Listed below are 9 crystals that contain nitrogen together with their volume per atom and formation energy. The values come from PBEsol calculations performed in VASP 6.6.1. The mean atomic mass given in the table is derived from the composition alone.

\begin{tabular}{lrrrr}
\hline
crystal & structure & mean atomic mass (u) & volume per atom (Å³) & formation energy (eV/atom) \\
\hline
ZrW2MoN4 & P3m1 & 76.36 & 10.4 & -0.737 \\
Al2GaSb2N & P3m1 & 63.54 & 22.7 & 0.107 \\
Al2Ga4As5N & P3m1 & 60.12 & 20.9 & -0.220 \\
Y3AlIn4N8 & C222 & 54.06 & 12.8 & -0.735 \\
Al3In3As2N4 & P3m1 & 52.61 & 16.7 & -0.276 \\
TiMoCN & Cm & 42.46 & 10.6 & -0.654 \\
AlGa6InN8 & Cm & 42.01 & 11.7 & -0.636 \\
YSc4GaN6 & P4mm & 35.21 & 11.6 & -1.663 \\
AlB2N3 & P3m1 & 15.10 & 7.4 & -1.085 \\
\hline
\end{tabular}

Of all entries, Al2GaSb2N shows the largest volume per atom (22.7 Å³). At the other end stands AlB2N3, with 7.4 Å³. In general, the volume per atom rises with the formation energy, though not in every case. The trend does not hold for ZrW2MoN4 and YSc4GaN6. Although the formation energy of ZrW2MoN4 is higher (-0.737 eV/atom compared with -1.663 eV/atom), its volume per atom of 10.4 Å³ is smaller than the 11.6 Å³ of YSc4GaN6. Averaged over the 4 crystals that contain gallium, the volume per atom is 16.7 Å³. The remaining crystals average 11.6 Å³.